Crystals of space group P3m1: density and elastic constant C13

In this experiment 16 crystals of space group P3m1 were calculated with r2SCAN in the unnamed plane-wave code, and their density and elastic constant C13 are set out below.

```
crystal    density (g/cm³)  C13 (GPa)
TaWMoP3             10.315      167.5
TiNb2MoN4            7.729      167.5
Ta3MoC2             13.626      156.9
ZrAl2W3C2           10.672      149.6
TiMoSi               5.966      147.8
CuAgRu              10.669      103.7
MgCd3O4              5.810       96.6
Ga3InN4              6.365       95.9
ZrCdN2               6.921       93.5
LaScO3               5.542       78.2
Al3CoCu              4.873       62.4
In3AsP2              5.000       35.7
GaIn5SbN5            6.569       30.8
ZnBeTeSe             5.144       28.7
Zn5CdTe6             5.625       26.1
Al2BiAs              5.148       24.6
```

No crystal in the table exceeds Ta3MoC2 in density (13.626 g/cm³), and none falls below Al3CoCu (4.873 g/cm³). On the whole, the elastic constant C13 is higher where the density is higher. Zn5CdTe6 and Al3CoCu do not fit the pattern. With 5.625 g/cm³, Zn5CdTe6 has a higher density than Al3CoCu with 4.873 g/cm³, yet the elastic constant C13 of Zn5CdTe6 (26.1 GPa) is lower than that of Al3CoCu (62.4 GPa). Averaged over the 4 crystals that contain molybdenum, the density is 9.409 g/cm³, against 6.528 g/cm³ for the others.